## Calculated maximum zone-centre phonon frequency without LO shift, band gap, formation energy and minimum optical phonon frequency for a set of crystals of space group P3m1 that contain sulfur

Gathered in the table are 12 crystals of space group P3m1 that contain sulfur, together with their maximum zone-centre phonon frequency without LO shift, band gap, formation energy and minimum optical phonon frequency as calculated with VASP using PBE.

| crystal | max. phonon at Γ, no LO shift (cm⁻¹) | band gap (eV) | formation energy (eV/atom) | min. optical phonon at Γ (cm⁻¹) |
|---|---|---|---|---|
| SnPb2SeS2 | 220.3 | 0.15 | -0.50 | 11 |
| CdHg2Te2S | 222.2 | 0.00 | -0.26 | 18 |
| Hg3SeS2 | 253.0 | 0.00 | -0.14 | 20 |
| ZnHgTeS | 270.3 | 0.00 | -0.33 | 31 |
| MnCdS2 | 290.1 | 0.53 | -0.57 | 51 |
| ZnHg2S3 | 300.1 | 0.00 | -0.32 | 23 |
| ZnCd3S4 | 308.9 | 1.18 | -0.65 | 37 |
| Zn5CdSe2S4 | 323.8 | 1.28 | -0.73 | 34 |
| CaZn2HgS4 | 345.2 | 0.98 | -0.84 | 12 |
| MgZnS2 | 351.9 | 2.38 | -1.10 | 76 |
| Mg2ZnTe2S | 355.4 | 0.58 | -0.75 | 34 |
| Be2Cd2TeS3 | 597.1 | 0.00 | -0.53 | 18 |

- For the 7 crystals that contain zinc, the mean band gap comes to 0.91 eV, and for the remaining crystals to 0.14 eV.
- The data suggest that the formation energy is generally lower in crystals whose band gap is larger.
- A counterexample is provided by ZnCd3S4, whose band gap is larger than that of Mg2ZnTe2S (1.18 eV against 0.58 eV) while its formation energy is higher (-0.65 eV/atom against -0.75 eV/atom).

Band gaps obtained with PBE generally fall below the measured values.